The table below lists the volume per atom, density and formation energy of 9 crystals of space group Pmm2, calculated with PBEsol in VASP 6.6.1.

```
crystal     volume per atom (Å³)  density (g/cm³)  formation energy (eV/atom)
Ti2AuPd                     15.6           10.623                       -0.49
Nb3AlPtMo3                  15.9           10.271                       -0.25
NiCuPdSn                    14.0           10.272                       -0.24
HfTiMo2N4                   10.0            9.855                       -1.21
GaIn3Sb3As                  31.5            5.634                       -0.09
In3Ag5Sb4                   22.7            8.347                        0.07
AlIn3Sb2N2                  21.9            6.090                        0.05
InPd5                       15.5           11.537                       -0.16
SnPb3Se2S2                  26.7            7.473                       -0.51
```

Compare the density and volume per atom columns: a higher density tends to go with a smaller volume per atom. HfTiMo2N4 and Ti2AuPd break the rule: Ti2AuPd has a higher density (10.623 g/cm³ against 9.855 g/cm³) and still a larger volume per atom (15.6 Å³ against 10.0 Å³). Why is Ti2AuPd denser than HfTiMo2N4 when its atoms take up more room? Density is mean atomic mass divided by volume per atom, and the mean atomic mass of Ti2AuPd is 99.78 u, compared with 59.29 u for HfTiMo2N4. That explains it. Among these crystals, HfTiMo2N4 has the smallest volume per atom (10.0 Å³) and GaIn3Sb3As the largest (31.5 Å³).